Computed maximum atomic spin moment and gap between filled and empty levels of selected point defects in crystals that contain oxygen

This table lists the maximum atomic spin moment and gap between filled and empty levels of 10 point defects in crystals that contain oxygen, calculated with r2SCAN in the unnamed plane-wave code. Structural relaxation was carried out separately, with PBE, before the properties were computed.

| crystal | crystal structure | defect | max. spin moment of an atom (μB) | gap between filled and empty levels (eV) |
|---|---|---|---|---|
| La2O3 | P-3m1 | 16.7% P | 0.7 | 0.000 |
| V2ZnO6 | C2 | O vacancy (site 2 of 3), cell of 35 atoms | 0.7 | 0.000 |
| LiCoO2 | R-3m | Pb-doped, +2% biaxial strain in the (0001) plane, cell of 52 atoms | 1.9 | 0.000 |
| MnZnO2 | P1 | Zn vacancy (site 1 of 2), cell of 31 atoms | 3.9 | 0.000 |
| Mg3Zn2O5 | R-3m | Cu-doped, cell of 40 atoms | 0.6 | 0.000 |
| SiO2 | P1 | Ga-doped, cell of 24 atoms | 0.2 | 0.146 |
| Sc2P3H3O9 | P6_3/m | Sc vacancy, cell of 33 atoms | 0.4 | 0.446 |
| Li2TaNbO6 | R3 | H interstitial, cell of 41 atoms | 0.3 | 0.780 |
| WSiO4 | I-4m2 | Al-doped, cell of 24 atoms | 0.3 | 1.004 |
| Si2GeO6 | C2 | 16.7% N | 0.6 | 1.637 |

In general, a larger maximum atomic spin moment is accompanied by a smaller gap between filled and empty levels, with some exceptions. One case that departs from this is Si2GeO6 with 16.7% N, whose maximum atomic spin moment of 0.6 μB exceeds the 0.2 μB of Ga-doped SiO2, while its gap between filled and empty levels of 1.637 eV is larger than the 0.146 eV of Ga-doped SiO2. The 3 crystals that contain silicon have a mean gap between filled and empty levels of 0.929 eV, compared with 0.175 eV for the others.